# Calculated maximum zone-centre phonon frequency without LO shift, minimum optical phonon frequency, bulk modulus and shear modulus of crystals of space group Amm2 that contain silver

The table lists the maximum zone-centre phonon frequency without LO shift, minimum optical phonon frequency, bulk modulus and shear modulus of 11 crystals of space group Amm2 that contain silver, calculated with PET-OMat-S in UPET.

```
crystal      max. phonon at Γ, no LO shift (cm⁻¹)  min. optical phonon at Γ (cm⁻¹)  bulk modulus (GPa)  shear modulus (GPa)
Li3Mg3Ag2                                  361.67                            62.31                34.3                   12
Mg5Ag3                                     257.18                            56.53                50.6                   20
AlGa7Ag4                                   215.04                            27.34                64.3                    9
CuAg3Au2Sn2                                151.37                            35.13                83.2                   11
LiNi2Ag3H4                                1591.71                            45.23                86.2                   25
Co2CuAg3Sn2                                190.43                            56.02                89.3                   21
Zr2CoAg                                    196.98                            93.12               110.4                   25
NiAgPdSn                                   205.36                            20.02               121.3                   23
Ni2CuAg                                    248.61                            73.89               146.1                   41
Ni5AgSn2                                   242.26                            71.01               147.1                   53
Co9Ag                                      256.97                           121.91               161.6                   76
```

Across the table, the shear modulus spans from 9 GPa for AlGa7Ag4 up to 76 GPa for Co9Ag. On the whole, the shear modulus and the bulk modulus rise together, with a higher shear modulus mostly matching a higher bulk modulus.

A departure from this pattern appears for Li3Mg3Ag2 and AlGa7Ag4. The shear modulus is higher for Li3Mg3Ag2 (12 GPa) than for AlGa7Ag4 (9 GPa), yet the bulk modulus is lower for Li3Mg3Ag2 (34.3 GPa) than for AlGa7Ag4 (64.3 GPa). The same kind of deviation occurs for Mg5Ag3 and CuAg3Au2Sn2. Mg5Ag3 shows the higher shear modulus of the two, 20 GPa compared with 11 GPa. Its bulk modulus is still lower than that of CuAg3Au2Sn2, 50.6 GPa compared with 83.2 GPa.